**Computed product of resistivity and mean free path, elastic constant C12 and c-axis Drude plasma energy of crystals of space group I4mm**

I calculated the product of resistivity and mean free path, elastic constant C12 and c-axis Drude plasma energy of 15 crystals of space group I4mm with PBEsol in the unnamed plane-wave code. The results are in the table.

| crystal | resistivity × mean free path (×10⁻¹⁶ Ω m²) | C12 (GPa) | c-axis Drude plasma energy (eV) |
|---|---|---|---|
| TiTaNbN3 | 5.1 | 311 | 8.09 |
| Nb2VCN2 | 5.5 | 274 | 5.37 |
| HfTiNbN3 | 7.2 | 266 | 3.18 |
| AlNiCu | 7.4 | 175 | 6.86 |
| VWGe | 7.9 | 168 | 6.29 |
| TaWGe | 8.3 | 172 | 7.23 |
| TiTaVC3 | 8.6 | 212 | 5.70 |
| TaNbMoC3 | 8.6 | 270 | 3.70 |
| AlNiAg | 8.8 | 142 | 5.88 |
| CaZn3Ga | 9.9 | 37 | 7.13 |
| SrMg2ZnIn | 10.7 | 38 | 5.83 |
| LaGa3Rh | 11.5 | 57 | 3.94 |
| TiAlCu | 12.4 | 105 | 4.20 |
| BaZn3Ga | 13.7 | 12 | 4.98 |
| WSiGe | 43.1 | 134 | 3.13 |

WSiGe has the largest product of resistivity and mean free path in the table (43.1 ×10⁻¹⁶ Ω m²). The smallest product of resistivity and mean free path belongs to TiTaNbN3 (5.1 ×10⁻¹⁶ Ω m²). On the whole, the elastic constant C12 is lower where the product of resistivity and mean free path is larger. Not every pair follows the tendency. WSiGe has a larger product of resistivity and mean free path than CaZn3Ga (43.1 ×10⁻¹⁶ Ω m² against 9.9 ×10⁻¹⁶ Ω m²), yet its elastic constant C12 of 134 GPa is higher than the 37 GPa of CaZn3Ga. For the 3 crystals that contain germanium, the product of resistivity and mean free path averages 19.8 ×10⁻¹⁶ Ω m². The remaining crystals average 9.1 ×10⁻¹⁶ Ω m².